Here we give the outward shift of the neighbours and density of states near the Fermi level of 14 point defects in crystals that contain sulfur. The values come from PBE+D3(BJ) calculations in VASP.

```
crystal      crystal structure                                            defect  mean outward shift of neighbours (Å)  DOS within 0.4 eV of the Fermi level (states/eV per atom)
NbWS4                      R3m                 S-on-W antisite, cell of 24 atoms                                   0.1                                                      0.517
VWS4                     P-6m2                 S-on-W antisite, cell of 24 atoms                                   0.0                                                      0.424
NbWSe3S                   P3m1                      Nb vacancy, cell of 23 atoms                                   0.0                                                      0.315
Hf4Te3Se3S2               P3m1        Te vacancy (site 2 of 3), cell of 35 atoms                                   0.3                                                      0.308
TaPt3Se7S                 P3m1        Pt vacancy (site 2 of 3), cell of 35 atoms                                   0.0                                                      0.490
NbSnSeS3                  P3m1         S vacancy (site 1 of 3), cell of 23 atoms                                   0.0                                                      0.348
NbWTeS3                   P3m1                       W vacancy, cell of 23 atoms                                   0.0                                                      0.803
Sn2Te2SeS                 P3m1        Te vacancy (site 2 of 2), cell of 23 atoms                                   0.0                                                      0.385
Pt3Se5S                   P3m1  S-on-Pt antisite (site 1 of 3), cell of 36 atoms                                   0.1                                                      0.255
Nb2TeS3                   P3m1  Te-on-S antisite (site 3 of 3), cell of 24 atoms                                   0.1                                                      0.710
NbW2MoS8                  Pmm2  Nb-on-W antisite (site 1 of 2), cell of 24 atoms                                   0.0                                                      0.284
Sn2TeSe2S                 P3m1                       S vacancy, cell of 23 atoms                                  -0.4                                                      0.240
CuC2S2N2                   P-1                      Cu vacancy, cell of 27 atoms                                   0.2                                                      0.350
Ta3NbS8                   C2/m         S vacancy (site 1 of 4), cell of 23 atoms                                  -0.1                                                      0.458
```

The density of states near the Fermi level ranges from 0.240 states/eV per atom for the S vacancy in Sn2TeSe2S to 0.803 states/eV per atom for the W vacancy in NbWTeS3. We see no clear link between the outward shift of the neighbours and the density of states near the Fermi level in these data. Group the crystals that contain selenium. There are 7 of them, with a mean density of states near the Fermi level of 0.334 states/eV per atom. The others average 0.507 states/eV per atom.